Listed below are 16 films with (11-20) faces together with their mean nearest-neighbour distance and surface energy, as obtained from calculations with PET-OMat-S in UPET 0.3.1.

| crystal | crystal structure | film | mean nearest-neighbour distance (Å) | surface energy (J/m²) |
|---|---|---|---|---|
| InBiTe2(11-20) | R-3m | 4.5 Å | 3.001 | 0.171 |
| Pb2TeS(11-20) | R-3m | 6.7 Å | 2.909 | 0.452 |
| CdSe(11-20) | NiAs type | 4.1 Å | 2.783 | 0.038 |
| AgPt(11-20) | WC type | 4.2 Å | 2.699 | 1.434 |
| SrZnGaPt(11-20) | R3m | 6.5 Å | 2.687 | 0.723 |
| InNiAuSn(11-20) | P3m1 | 6.2 Å | 2.603 | 0.785 |
| In3AsP2(11-20) | P3m1 | 4.2 Å | 2.541 | 0.425 |
| BaHfS3(11-20) | P3m1 | 4.4 Å | 2.496 | 0.045 |
| Al2Ga2SbAs3(11-20) | R3m | 4.1 Å | 2.455 | 0.460 |
| ZnHgS2(11-20) | P3m1 | 6.0 Å | 2.350 | 0.206 |
| Co2NiMo2Si4(11-20) | P3m1 | 7.5 Å | 2.312 | 1.813 |
| CoNi2Si6(11-20) | P-3m1 | 7.6 Å | 2.310 | 1.366 |
| VMnC2(11-20) | P-6m2 | 5.4 Å | 1.910 | 3.038 |
| TiAlN2(11-20) | P3m1 | 9.5 Å | 1.886 | 1.608 |
| MgSiO3(11-20) | R3c | 7.3 Å | 1.739 | 0.871 |
| SiC(11-20) | P3m1 | 7.7 Å | 1.737 | 2.672 |

The largest mean nearest-neighbour distance in the table belongs to InBiTe2(11-20) (3.001 Å), whereas the smallest mean nearest-neighbour distance is found for SiC(11-20) (1.737 Å). As a rule, though not without exceptions, a higher surface energy is accompanied by a smaller mean nearest-neighbour distance. A counterexample is provided by AgPt(11-20) and ZnHgS2(11-20). The former has the higher surface energy, 1.434 J/m² as opposed to 0.206 J/m², but the larger mean nearest-neighbour distance, 2.699 Å as opposed to 2.350 Å. Pb2TeS(11-20) and BaHfS3(11-20) also depart from the tendency. The surface energy of Pb2TeS(11-20) is higher (0.452 J/m² compared with 0.045 J/m²), but its mean nearest-neighbour distance is larger, at 2.909 Å against 2.496 Å for BaHfS3(11-20).